Data for crystals that contain strontium: volume per atom and minimum direct gap

This table contains calculated volume per atom and minimum direct gap for 10 crystals that contain strontium. Method: r2SCAN. Code: VASP.

```
crystal	structure	volume per atom (Å³)	minimum direct gap (eV)
Sr2SnS4	Ama2	27.341	3.1
SrMg2As2	P-3m1	25.004	2.2
SrCa2AsN	P4/mmm	23.158	0.7
Sr2NCl	R-3m	23.097	2.2
Sr2PbO4	I4/mmm	16.307	2.2
SrAgCO3F	P-6m2	15.104	2.3
BaSr2Sn3O9	P4/mmm	13.676	2.7
BaSrZrTiO6	Pmm2	13.645	3.1
SrSc2HfO6	R32	12.685	3.5
SrHfAl2O6	I-42m	10.079	3.7
```

- Sr2SnS4 has the largest volume per atom in the table, 27.341 Å³. The smallest is that of SrHfAl2O6, 10.079 Å³.
- A larger minimum direct gap mostly goes with a smaller volume per atom in these crystals.
- Counter to this, Sr2SnS4 combines a larger minimum direct gap than Sr2PbO4 (3.1 eV against 2.2 eV) with a larger volume per atom (27.341 Å³ against 16.307 Å³).
- Averaged over the 6 crystals that contain oxygen, the volume per atom is 13.583 Å³. The average over the others is 24.650 Å³.